## Crystals of four elements, calculated net spin moment per atom, degree of spin polarisation near the Fermi level and density of states near the Fermi level

The table lists the net spin moment per atom, degree of spin polarisation near the Fermi level and density of states near the Fermi level of 9 crystals of four elements, calculated with PBEsol in FLEUR MaX-R8.1. Before these calculations, each structure was relaxed with PBE. Mean atomic masses follow from the formulas, not from the calculations.

```
crystal	structure	net moment per atom (μB)	degree of spin polarisation (%)	DOS within 0.2 eV of the Fermi level (states/eV per atom)	mean atomic mass (u)
MnFePd5Pt	Pmmm	1.09	9.96	0.8	104.75
TaFePb2O6	P4/mmm	0.41	50.99	0.3	74.72
Co2Ni2PtSi3	Pm	0.15	15.62	0.7	64.32
MnCo2RuPb2	P-3m1	0.92	22.76	0.6	114.71
LaMnSbO	P4/nmm	0.90	11.12	0.7	82.90
Mn6GaInC2	P4/mmm	0.96	41.91	0.8	53.82
HfCr2CN2	P3m1	0.74	47.27	0.6	53.75
MnCoNi3Pd3	P-4m2	1.12	66.38	1.1	76.15
MnCoSb2As2	Pm	0.33	33.64	0.5	84.54
```

Net spin moment per atom and density of states near the Fermi level tend to rise together: a larger net spin moment per atom mostly means a higher density of states near the Fermi level. The tendency fails for TaFePb2O6 compared with Co2Ni2PtSi3: net spin moment per atom 0.41 μB against 0.15 μB, yet density of states near the Fermi level 0.3 states/eV per atom against 0.7 states/eV per atom, so its density of states near the Fermi level is lower despite its larger net spin moment per atom. The largest net spin moment per atom belongs to MnCoNi3Pd3 (1.12 μB), the smallest net spin moment per atom to Co2Ni2PtSi3 (0.15 μB). Averaged over the 6 crystals that contain manganese, the net spin moment per atom is 0.89 μB. Over the others it is 0.43 μB.